For 7 crystals that contain platinum, densities of states near the Fermi level were calculated with PBE in Elk. The table sums up what came out. The geometries were taken as relaxed with PBEsol, a different method from the one used for these results. Mean atomic mass is listed for reference only. It comes from the formula, not from the calculations.

```
crystal        structure  DOS within 0.2 eV of the Fermi level (states/eV per atom)  mean atomic mass (u)
CoPt2Si6            Immm                                                       0.16                    69
CoPdPt2Si2Ge2       I4mm                                                       0.21                    95
Pt2SiGe           Pmc2_1                                                       0.23                   123
CuPt7              Fm-3m                                                       1.26                   179
AgPt7              Fm-3m                                                       1.31                   184
AuPt7              Fm-3m                                                       1.50                   195
NiPt2Ru           P4/mmm                                                       1.53                   137
```

Sorting by density of states near the Fermi level mostly sorts by mean atomic mass as well: crystals with a higher density of states near the Fermi level generally show a higher mean atomic mass. The trend breaks for NiPt2Ru and AgPt7. With 1.53 states/eV per atom against 1.31 states/eV per atom, the density of states near the Fermi level of NiPt2Ru is higher, while its mean atomic mass of 137 u is lower than the 184 u of AgPt7.